**A table of mean nearest-neighbour distance and effective electron mass for crystals of space group Cmc2_1 that contain oxygen**

The 8 crystals of space group Cmc2_1 that contain oxygen in the following table are characterised by their mean nearest-neighbour distance and effective electron mass, each value being the result of a calculation with LDA in VASP 6.6.1.

```
crystal   mean nearest-neighbour distance (Å)  electron mass (mₑ)
Si2N2O                                 1.6624               0.481
Li2SiO3                                1.7085               0.571
Ge2N2O                                 1.7993               0.321
MgTiSnO5                               1.9300               1.340
MgZrTiO5                               1.9326               2.098
MgZn2O3                                1.9486               0.252
LuTaO4                                 1.9808               1.657
LaSbO4                                 2.0281               0.552
```

Among these crystals the effective electron mass is largest for MgZrTiO5, at 2.098 mₑ, and smallest for MgZn2O3, at 0.252 mₑ. As far as this set of crystals is concerned, the mean nearest-neighbour distance gives no clear indication of the effective electron mass. MgTiSnO5, with a mean nearest-neighbour distance of 1.9300 Å, and MgZrTiO5, with 1.9326 Å, are hardly to be told apart by this measure, but their effective electron masses, 1.340 mₑ and 2.098 mₑ, are clearly different.